**Table: formation energy and density of crystals of space group R-3m**

We ran PBEsol+D3(BJ) calculations in GPAW 26.7.0 for 8 crystals of space group R-3m. The table gives the resulting formation energy and density for each of them.

```
crystal,formation energy (eV/atom),density (g/cm³)
NaInF4,-2.62,4.8
NaHF2,-2.31,2.2
K2BrCl,-2.07,2.6
NaInCl4,-1.35,3.4
NaInSe2,-0.82,5.4
CaSi2,-0.46,2.5
B6As,-0.17,3.7
NaInH4,0.17,3.7
```

The highest density in the table belongs to NaInSe2, with 5.4 g/cm³, and the lowest to NaHF2, with 2.2 g/cm³. There is no clear connection between the density and the formation energy of these crystals. If you take only the 4 crystals that contain indium, the mean density is 4.3 g/cm³, compared with 2.8 g/cm³ for the rest.